The band gaps of crystals of space group Cm

The following data cover 10 crystals of space group Cm. Their band gaps were calculated with LDA, using CP2K. Each structure had first been relaxed with PBE+D3(BJ). The mean atomic mass requires no calculation, being determined by the formula.

```
crystal,mean atomic mass (u),band gap (eV)
AsPN2Cl4,34,2.6
SbPN2Cl4,40,2.3
BiPN2Cl4,51,0.8
VAlAs2I2,80,0.0
Sc2Sb2Te3S3,81,0.5
Sc2Te2Se,85,0.0
HgPBr,104,0.0
ScInTe3,109,0.0
In2TeSe,109,0.3
InSb3Te3Se3,110,0.0
```

On the whole, a larger band gap goes with a lower mean atomic mass. One departure from the tendency involves In2TeSe and VAlAs2I2. Although In2TeSe has the larger band gap of the two, at 0.3 eV against 0.0 eV, its mean atomic mass of 109 u is higher than the 80 u of VAlAs2I2. Going down the group, the band gap decreases steadily: AsPN2Cl4 2.6 eV, SbPN2Cl4 2.3 eV, BiPN2Cl4 0.8 eV. For the 3 crystals that contain chlorine, the band gap averages 1.9 eV. The remaining entries average 0.1 eV.